# Change in volume per atom and substitution energy of point defects in crystals that contain scandium

Collected here are 11 point defects in crystals that contain scandium together with their change in volume per atom and substitution energy, as calculated in the unnamed plane-wave code with r2SCAN+SOC.

```json
[
  {"crystal": "Sc2SeO2", "crystal structure": "I4/mmm", "defect": "Cl-doped, cell of 25 atoms", "change in volume (%)": 0.0, "substitution energy (eV)": -0.1},
  {"crystal": "Sc9ZrIn2", "crystal structure": "P4/mmm", "defect": "Hf-doped, cell of 24 atoms", "change in volume (%)": -0.5, "substitution energy (eV)": 0.0},
  {"crystal": "Sc", "crystal structure": "fcc", "defect": "Hf-doped, cell of 27 atoms", "change in volume (%)": -0.7, "substitution energy (eV)": 0.1},
  {"crystal": "ScAl2", "crystal structure": "cubic Laves", "defect": "Hf-doped, cell of 24 atoms", "change in volume (%)": -0.8, "substitution energy (eV)": 0.1},
  {"crystal": "Sc7P3", "crystal structure": "P6_3mc", "defect": "Nb-doped, cell of 40 atoms", "change in volume (%)": -0.9, "substitution energy (eV)": 0.2},
  {"crystal": "Sc5Ge3", "crystal structure": "P6_3/mcm", "defect": "Hf-doped, cell of 32 atoms", "change in volume (%)": -0.3, "substitution energy (eV)": 0.5},
  {"crystal": "Sc4C3", "crystal structure": "I-43d", "defect": "Y-doped, cell of 56 atoms", "change in volume (%)": 1.1, "substitution energy (eV)": 0.8},
  {"crystal": "Sc2AlSi2", "crystal structure": "P4/mbm", "defect": "Ge-doped, cell of 30 atoms", "change in volume (%)": 0.1, "substitution energy (eV)": 1.0},
  {"crystal": "Sc2C", "crystal structure": "CdI2 type", "defect": "Na-doped, cell of 27 atoms", "change in volume (%)": 1.3, "substitution energy (eV)": 2.4},
  {"crystal": "Sc3InN2", "crystal structure": "P6_3/mmc", "defect": "C-doped, cell of 36 atoms", "change in volume (%)": 0.9, "substitution energy (eV)": 2.5},
  {"crystal": "ScN", "crystal structure": "rock salt", "defect": "Ca-doped, cell of 54 atoms", "change in volume (%)": 0.9, "substitution energy (eV)": 3.7}
]
```

The change in volume per atom and the substitution energy largely go together: a larger change in volume per atom usually comes with a higher substitution energy. One exception is Cl-doped Sc2SeO2, which has a larger change in volume per atom than Nb-doped Sc7P3 (0.0 % against -0.9 %) but a lower substitution energy (-0.1 eV against 0.2 eV). At 1.3 %, the change in volume per atom of Na-doped Sc2C is the largest in the table. At the other end stands Nb-doped Sc7P3, whose change in volume per atom of -0.9 % is the smallest.